# Computed elastic constant C44, bulk modulus and mean nearest-neighbour distance in crystals that contain oxygen

I ran MACE-MPA-0 calculations in MACE 0.3.16 for 18 crystals that contain oxygen, and the table gives the resulting elastic constant C44, bulk modulus and mean nearest-neighbour distance. I took the mean atomic mass directly from the formula, as it did not come out of the calculations.

```json
[
  {"crystal": "ZrCdB2O6 (R-3)", "mean atomic mass (u)": 32.12, "C44 (GPa)": 44.2, "bulk modulus (GPa)": 124.8, "mean nearest-neighbour distance (Å)": 1.5587},
  {"crystal": "YTaGe2O8 (I-4m2)", "mean atomic mass (u)": 45.26, "C44 (GPa)": 71.5, "bulk modulus (GPa)": 185.8, "mean nearest-neighbour distance (Å)": 1.8384},
  {"crystal": "YNbGe2O8 (I-4)", "mean atomic mass (u)": 37.92, "C44 (GPa)": 52.4, "bulk modulus (GPa)": 184.2, "mean nearest-neighbour distance (Å)": 1.8592},
  {"crystal": "ZnCu2SnO4 (P-3m1)", "mean atomic mass (u)": 46.90, "C44 (GPa)": 17.1, "bulk modulus (GPa)": 113.7, "mean nearest-neighbour distance (Å)": 1.9113},
  {"crystal": "SrAs2O6 (P-31m)", "mean atomic mass (u)": 37.05, "C44 (GPa)": 41.4, "bulk modulus (GPa)": 110.0, "mean nearest-neighbour distance (Å)": 1.9445},
  {"crystal": "ScGa3O6 (P-3m1)", "mean atomic mass (u)": 35.01, "C44 (GPa)": 97.4, "bulk modulus (GPa)": 173.6, "mean nearest-neighbour distance (Å)": 1.9801},
  {"crystal": "DyGaO3 (R3c)", "mean atomic mass (u)": 56.04, "C44 (GPa)": 59.9, "bulk modulus (GPa)": 128.3, "mean nearest-neighbour distance (Å)": 2.0215},
  {"crystal": "LiPb2IO6 (Fm-3m)", "mean atomic mass (u)": 64.42, "C44 (GPa)": 23.4, "bulk modulus (GPa)": 85.4, "mean nearest-neighbour distance (Å)": 2.1227},
  {"crystal": "NaBiO3 (R3c)", "mean atomic mass (u)": 55.99, "C44 (GPa)": 48.1, "bulk modulus (GPa)": 86.0, "mean nearest-neighbour distance (Å)": 2.1621},
  {"crystal": "SrRu2PbO6 (Fm-3m)", "mean atomic mass (u)": 59.30, "C44 (GPa)": 58.0, "bulk modulus (GPa)": 164.7, "mean nearest-neighbour distance (Å)": 2.1648},
  {"crystal": "Na2TaBiO6 (P4/mmm)", "mean atomic mass (u)": 53.19, "C44 (GPa)": 51.2, "bulk modulus (GPa)": 136.6, "mean nearest-neighbour distance (Å)": 2.1755},
  {"crystal": "Zn2Cd2SO3 (P4/mmm)", "mean atomic mass (u)": 54.45, "C44 (GPa)": 29.2, "bulk modulus (GPa)": 99.7, "mean nearest-neighbour distance (Å)": 2.2207},
  {"crystal": "NaScZr2O6 (Fm-3m)", "mean atomic mass (u)": 34.64, "C44 (GPa)": 47.2, "bulk modulus (GPa)": 157.3, "mean nearest-neighbour distance (Å)": 2.2436},
  {"crystal": "KLaZr2O6 (Fm-3m)", "mean atomic mass (u)": 45.64, "C44 (GPa)": 65.9, "bulk modulus (GPa)": 163.6, "mean nearest-neighbour distance (Å)": 2.2591},
  {"crystal": "Ba3Hf2PbO9 (P4/mmm)", "mean atomic mass (u)": 74.68, "C44 (GPa)": 71.9, "bulk modulus (GPa)": 134.0, "mean nearest-neighbour distance (Å)": 2.2825},
  {"crystal": "Li16Ta2P8O (R-3)", "mean atomic mass (u)": 27.29, "C44 (GPa)": 30.7, "bulk modulus (GPa)": 47.8, "mean nearest-neighbour distance (Å)": 2.3460},
  {"crystal": "La2SeO2 (P-3m1)", "mean atomic mass (u)": 77.76, "C44 (GPa)": 51.1, "bulk modulus (GPa)": 90.1, "mean nearest-neighbour distance (Å)": 2.5448},
  {"crystal": "Ca8Sb4H2O (I4/mmm)", "mean atomic mass (u)": 55.05, "C44 (GPa)": 24.2, "bulk modulus (GPa)": 44.2, "mean nearest-neighbour distance (Å)": 2.6159}
]
```

Crystals with a higher elastic constant C44 mostly had a higher bulk modulus as well. Ba3Hf2PbO9 and YNbGe2O8 did not fit this. The elastic constant C44 of Ba3Hf2PbO9 was higher (71.9 GPa against 52.4 GPa), but its bulk modulus was lower, 134.0 GPa against 184.2 GPa.

NaBiO3 and NaScZr2O6 had nearly the same elastic constant C44 (48.1 GPa and 47.2 GPa) but clearly different bulk modulus: 86.0 GPa against 157.3 GPa. In terms of elastic constant C44, ScGa3O6 was at the top with 97.4 GPa and ZnCu2SnO4 at the bottom with 17.1 GPa.